Crystals that contain gold compared by mean nearest-neighbour distance and formation energy

The rows hold 7 crystals that contain gold. Their mean nearest-neighbour distance and formation energy are calculated values, obtained with PET-OMat-S in UPET. The mean atomic masses need no calculation. The formulas fix them.

```
crystal       structure  mean nearest-neighbour distance (Å)  mean atomic mass (u)  formation energy (eV/atom)
LiAuSi2B2         P-3m1                                 2.24                    47                        0.18
In4Cu7Au          P-3m1                                 2.64                    92                        0.04
NiAu               R-3m                                 2.68                   128                        0.17
InCoAu2Sn          P3m1                                 2.75                   137                        0.11
MnAuSn     half-Heusler                                 2.76                   124                       -0.08
AuPd            WC type                                 2.86                   152                       -0.06
InAu2              Amm2                                 2.88                   170                       -0.11
```

Mean nearest-neighbour distance and formation energy run in opposite directions, as a rule. A larger mean nearest-neighbour distance mostly comes with a lower formation energy. NiAu and In4Cu7Au go against this. NiAu has the larger mean nearest-neighbour distance (2.68 Å against 2.64 Å) but the higher formation energy (0.17 eV/atom against 0.04 eV/atom). The highest formation energy belongs to LiAuSi2B2 (0.18 eV/atom), and the lowest formation energy to InAu2 (-0.11 eV/atom).